Using PET-OMAD-S in UPET, we calculated the minimum optical phonon frequency, lattice parameter a and maximum zone-centre phonon frequency without LO shift of 13 crystals of space group I-4m2 that contain tellurium, and the results are listed below. Unlike the other columns, the mean atomic mass comes straight from the formula rather than from the calculations.

| crystal | min. optical phonon at Γ (cm⁻¹) | a (Å) | max. phonon at Γ, no LO shift (cm⁻¹) | mean atomic mass (u) |
|---|---|---|---|---|
| GeBi2Te4 | -86.27 | 6.1433 | 109 | 143 |
| Be2HgTe2Se | 35.92 | 4.0020 | 502 | 92 |
| Cd2HgTe3 | 21.34 | 4.6020 | 147 | 135 |
| KLiHgTe2 | 47.42 | 4.4855 | 269 | 100 |
| MgHg2Te3 | 10.91 | 4.6108 | 249 | 135 |
| InGeSbTe4 | -75.49 | 5.9805 | 127 | 117 |
| ScGeSbTe4 | -61.41 | 5.9338 | 188 | 107 |
| PbSb2Te4 | -88.16 | 6.1840 | 118 | 137 |
| Cd2HgTe2Se | 21.08 | 4.4981 | 164 | 127 |
| PbBi2Te4 | -65.32 | 6.2868 | 113 | 162 |
| In2GeTe4 | -70.18 | 5.9920 | 160 | 116 |
| Sc2GeTe4 | -28.92 | 5.8224 | 216 | 96 |
| SnAs2Te4 | -105.61 | 5.8921 | 136 | 111 |

Of all entries, Be2HgTe2Se has the highest maximum zone-centre phonon frequency without LO shift at 502 cm⁻¹, and GeBi2Te4 has the lowest maximum zone-centre phonon frequency without LO shift at 109 cm⁻¹. Crystals with a larger lattice parameter a tend to have a lower maximum zone-centre phonon frequency without LO shift, though there are exceptions. Counterexample: ScGeSbTe4, lattice parameter a 5.9338 Å, maximum zone-centre phonon frequency without LO shift 188 cm⁻¹, against Cd2HgTe3, lattice parameter a 4.6020 Å, maximum zone-centre phonon frequency without LO shift 147 cm⁻¹. The lattice parameter a is larger for ScGeSbTe4, the maximum zone-centre phonon frequency without LO shift higher. A further exception is MgHg2Te3 compared with Cd2HgTe2Se. Its lattice parameter a is larger, 4.6108 Å against 4.4981 Å, but its maximum zone-centre phonon frequency without LO shift of 249 cm⁻¹ is higher than the 164 cm⁻¹ of Cd2HgTe2Se. Any negative entry among the phonon frequencies below marks an imaginary frequency, which tells us this form of the structure is not stable. Whether every one of these crystals can be synthesised is not something these calculations answer, and a few are purely hypothetical.